For 16 crystals that contain vanadium, we calculated the Fermi velocity, density and volume per atom with PBEsol, using the unnamed plane-wave code. The results are collected in the table that follows. Only the mean atomic mass does not come from the calculations, since it is determined by the formula.

| crystal | mean Fermi velocity (×10⁵ m/s) | density (g/cm³) | volume per atom (Å³) | mean atomic mass (u) |
|---|---|---|---|---|
| VIr3 (I4/mmm) | 4.18 | 19.039 | 13.68 | 157 |
| Ta3V (P2/m) | 3.75 | 14.838 | 16.61 | 148 |
| VPt (Pmma) | 3.19 | 14.818 | 13.78 | 123 |
| VW (Cmmm) | 5.08 | 13.592 | 14.34 | 117 |
| HfVMo2 (P2/m) | 3.92 | 11.017 | 15.88 | 105 |
| VTe2 (CdI2 type) | 3.16 | 7.153 | 23.69 | 102 |
| ZrVMo2 (P2/m) | 3.93 | 8.689 | 15.96 | 84 |
| TaVPC (P-6m2) | 3.59 | 7.538 | 15.14 | 69 |
| VCoCu (Imm2) | 3.35 | 8.539 | 11.24 | 58 |
| NbVN (P3m1) | 4.59 | 7.341 | 11.90 | 53 |
| VAlCo2 (Heusler) | 2.36 | 7.077 | 11.48 | 49 |
| VMoSiC (P3m1) | 2.52 | 6.648 | 11.68 | 47 |
| NbVCN (Pmm2) | 2.77 | 7.163 | 9.84 | 42 |
| VAl2 (P6/mmm) | 2.41 | 4.032 | 14.40 | 35 |
| VO (rock salt) | 4.56 | 6.330 | 8.78 | 33 |
| VN (WC type) | 2.55 | 6.468 | 8.34 | 32 |

The volume per atom ranges from 8.34 Å³ for VN up to 23.69 Å³ for VTe2. The volume per atom and the mean atomic mass are broadly linked, in that crystals with a larger volume per atom mostly show a higher mean atomic mass. One exception is ZrVMo2. Its volume per atom of 15.96 Å³ is larger than the 13.68 Å³ of VIr3, but its mean atomic mass, at 84 u, is lower than that of VIr3, at 157 u. Compare VW and VAl2. Their volume per atom hardly differs, at 14.34 Å³ and 14.40 Å³, while their mean atomic mass is clearly apart, at 117 u and 35 u.